Crystals of space group P1 that contain selenium compared by Poisson's ratio and lattice parameter a

Below are the Poisson's ratio and lattice parameter a of 8 crystals of space group P1 that contain selenium. Each value was computed with PET-OMat-S+D3(BJ) in UPET 0.3.1.

```
crystal         Poisson's ratio   a (Å)
ZnCd8Hg3Se10S2             0.37  8.2062
ZnCd4HgSe5S                0.37  8.1462
Mg3ZnTeSe3                 0.35  8.0533
Mg5Zn3Te2Se6               0.35  8.0257
Ga4Te5Se                   0.24  7.1249
In4Cu4Te3SeS4              0.34  7.0684
MgZn2HgSe2S2               0.35  6.9921
Te7Se5                     0.30  5.6331
```

The lattice parameter a ranges from 5.6331 Å for Te7Se5 to 8.2062 Å for ZnCd8Hg3Se10S2. In most of the table, where the Poisson's ratio is higher, the lattice parameter a is larger as well. Compare MgZn2HgSe2S2 (Poisson's ratio 0.35, lattice parameter a 6.9921 Å) with Ga4Te5Se (Poisson's ratio 0.24, lattice parameter a 7.1249 Å). The Poisson's ratio is higher for MgZn2HgSe2S2, but the lattice parameter a is smaller, contrary to the tendency. Averaged over the 5 crystals that contain zinc, the lattice parameter a is 7.8847 Å, compared with 6.6088 Å for the rest.